Below are 8 crystals of three elements with their minimum optical phonon frequency and formation energy. The values come from SevenNet-0 calculations in SevenNet 0.13.0.

```
crystal  structure  min. optical phonon at Γ (cm⁻¹)  formation energy (eV/atom)
TiHgN2        P3m1                              -73                       -0.32
MgTa2O6    P-42_1m                               67                       -2.88
HfTaN2       P-6m2                               98                       -1.43
Ga2CO         P3m1                               92                       -0.47
ZrMoN2      P4/nmm                               52                       -0.94
ZrGaH3        Cmcm                             -228                       -0.20
Ca2BeF6       Immm                             -254                       -3.33
Hf2SiN4      P-3m1                              -26                       -1.05
```

The formation energy and the minimum optical phonon frequency appear unrelated for these crystals.

In the table of phonon frequencies, a negative entry denotes an imaginary frequency, and this indicates that the structure is not stable in this form.